### Calculated band gaps of crystals of space group P2_1 that contain sulfur

The table below collects the calculated band gaps of 7 crystals of space group P2_1 that contain sulfur, obtained with PBE in GPAW 26.7.0. Structural relaxation preceded these calculations and was done with PBEsol. Mean atomic masses are taken from the formula rather than from the calculations.

| crystal | band gap (eV) | mean atomic mass (u) |
|---|---|---|
| Co2SbAsS2 | 0.5 | 63.11 |
| Fe2SbAsS2 | 0.7 | 62.08 |
| HfSnS4 | 0.8 | 70.91 |
| Na5InSe2S2 | 1.8 | 45.18 |
| Na5AlSe2S2 | 2.4 | 36.40 |
| Na5YSe2S2 | 2.6 | 42.59 |
| Li2H2SO5 | 6.0 | 12.80 |

Where the band gap is larger, the mean atomic mass is usually lower. One exception is HfSnS4: its band gap is larger than that of Co2SbAsS2 (0.8 eV against 0.5 eV), yet its mean atomic mass, 70.91 u, is higher than that of Co2SbAsS2, 63.11 u. Between Co2SbAsS2 and Li2H2SO5 lies the full spread in band gap, from 0.5 eV to 6.0 eV.